## Calculated band gap and mean nearest-neighbour distance of crystals that contain oxygen

We have now completed LDA calculations in Quantum ESPRESSO 7.5 for 12 crystals that contain oxygen, and the table below gives the resulting band gap and mean nearest-neighbour distance for each of them.

```
crystal	structure	band gap (eV)	mean nearest-neighbour distance (Å)
HfSiO4	F-43m	4.72	1.67
TaNbV2O8	Pm	0.00	1.91
SnO2	P3_221	1.49	1.95
Ca3W2O9	R-3c	3.23	2.01
LaCuO3	cubic perovskite	0.00	2.05
HfO2	P4_2/nmc	4.54	2.06
TaAgO3	Fd-3m	0.76	2.09
Sr3Ti2PbO9	P-3m1	2.66	2.09
Hg2O	Pn-3m	0.00	2.19
BaZr2PbO6	P4/mmm	3.41	2.23
Ba2CuBrO2	R-3m	2.21	2.29
BaCdO2	P4/mmm	0.00	2.54
```

Within this set, the mean nearest-neighbour distance does not follow the band gap in any recognisable way.